**Phonon-limited hole mobility at 300 K and band gap for crystals that contain aluminium**

This page gathers phonon-limited hole mobility at 300 K and band gap for 12 crystals that contain aluminium. None of these numbers are measured. They come from PBEsol calculations run in Quantum ESPRESSO. For the mobility, the bands were fitted to HSE06 in VASP, and the electron–phonon couplings come from a GGA in Quantum ESPRESSO.

```
crystal    structure  hole mobility at 300 K (cm²/(V s))  band gap (eV)
AlB2As3        I-4m2                                1549           0.46
AlInAsP         Pmm2                                 279           1.00
Sc2AlN3       I4/mmm                                 257           0.17
Al2AsP          P3m1                                 238           1.59
SrAlGeH         P3m1                                 230           0.50
Sc3AlN4       I4/mmm                                 189           0.27
Al3AsP2         P3m1                                 148           1.21
ScAl2GaN4        R3m                                 107           1.32
ScAl2GaN4       R-3m                                 101           1.23
Ga3AlN4        P-43m                                  52           2.29
GaAl3N4        I-42m                                  31           3.28
AlAgS2          P3m1                                  12           1.77
```

Among these crystals, AlB2As3 has the highest phonon-limited hole mobility at 300 K (1549 cm²/(V s)) and AlAgS2 the lowest (12 cm²/(V s)). If you compare pairs of crystals, the one with the larger band gap mostly has the lower phonon-limited hole mobility at 300 K. The tendency does not hold for AlInAsP and Sc3AlN4. The band gap of AlInAsP is 1.00 eV and that of Sc3AlN4 is 0.27 eV, but the phonon-limited hole mobility at 300 K of AlInAsP (279 cm²/(V s)) is higher than that of Sc3AlN4 (189 cm²/(V s)). Likewise, Al2AsP and Al3AsP2 do not follow the pattern. Although the band gap of Al2AsP (1.59 eV) is larger than that of Al3AsP2 (1.21 eV), the phonon-limited hole mobility at 300 K of Al2AsP (238 cm²/(V s)) is higher than that of Al3AsP2 (148 cm²/(V s)).

Compared with measurements, band gaps from PBEsol are usually too small.